# Films that contain potassium: calculated minimum direct gap and surface energy

For 8 films that contain potassium, the minimum direct gap and surface energy were determined by calculation. The method was PBEsol and the code was VASP 6.6.1.

| crystal | crystal structure | film | minimum direct gap (eV) | surface energy (J/m²) |
|---|---|---|---|---|
| CsKSiF6(110) | F-43m | 9.1 Å | 6.630 | 0.135 |
| K2MgCl4(100) | I4/mmm | 7.4 Å | 4.571 | 0.209 |
| KIO3(010) | P2_1/m | 6.4 Å | 4.135 | 0.196 |
| CsKBr2(11-20) | P-3m1 | 7.1 Å | 3.900 | 0.192 |
| KTcO4(001) | I4_1/a | 9.4 Å | 3.410 | 0.147 |
| KSbS2(001) | C2/c | 5.8 Å | 1.276 | 0.177 |
| KCuS2(100) | Cmcm | 13.5 Å | 0.460 | 0.209 |
| KAg2SbTe4(100) | I-42m | 7.3 Å | 0.383 | 0.160 |

Within this set, the minimum direct gap shows no evident dependence on the surface energy.